Each row is one of 10 films with (100) faces, with its mean nearest-neighbour distance and surface energy as calculated with PET-OMat-S in UPET 0.3.1.

| crystal | crystal structure | film | mean nearest-neighbour distance (Å) | surface energy (J/m²) |
|---|---|---|---|---|
| Mn2Fe2Co(100) | C2/m | 17.2 Å | 2.415 | 2.70 |
| HfCoNiSi2(100) | I-4m2 | 5.6 Å | 2.338 | 2.23 |
| NbWMoSi6(100) | Fmm2 | 9.1 Å | 2.564 | 1.94 |
| CoNi2Si6(100) | Immm | 3.8 Å | 2.305 | 1.38 |
| LaNiBN(100) | P4/nmm | 7.5 Å | 1.858 | 1.35 |
| NiPdGe2(100) | Pmn2_1 | 7.0 Å | 2.393 | 1.10 |
| Ti4CS(100) | I-4m2 | 8.9 Å | 2.129 | 1.04 |
| Zr4As4C(100) | I4/mmm | 7.0 Å | 2.476 | 0.67 |
| CuAgAu2Sn2(100) | Immm | 4.0 Å | 2.689 | 0.62 |
| Co5Si3Ge2(100) | C2/m | 6.0 Å | 2.330 | 0.54 |

Here the surface energy doesn't say much about the mean nearest-neighbour distance, and the two don't line up in any clear way. If we look down the mean nearest-neighbour distance column, CuAgAu2Sn2(100) has the largest mean nearest-neighbour distance, 2.689 Å, while LaNiBN(100) has the smallest mean nearest-neighbour distance, 1.858 Å.